Calculated formation energy and density for crystals that contain platinum

The table below lists the formation energy and density of 12 crystals that contain platinum, calculated with PBEsol in GPAW 26.7.0.

```
crystal        structure  formation energy (eV/atom)  density (g/cm³)
Cu2Pt                R32                       −0.08             13.8
Ga4NiCu4Pt          P4mm                       −0.16              9.9
ZnTlPt2           P4/mmm                       −0.20             16.8
AlCuPt              P3m1                       −0.34             11.4
Zr6ZnPt             Pm-3                       −0.36              8.5
Zn4AuPd2Pt          Pmmm                       −0.49             12.7
Pd2Pt2SiGe3           Pm                       −0.55             11.2
TiPt7Si5Ge3           Pm                       −0.62             11.9
LuPtBi             P-43m                       −0.73             12.9
Al4Ni3Pt            Cmmm                       −0.73              8.0
SrPt2        cubic Laves                       −0.82             13.6
Y2Pt2BiSb            R3m                       −1.15             10.5
```

The highest density in the table belongs to ZnTlPt2, with 16.8 g/cm³. The lowest belongs to Al4Ni3Pt, with 8.0 g/cm³. Knowing the formation energy of a crystal in this table says little about its density.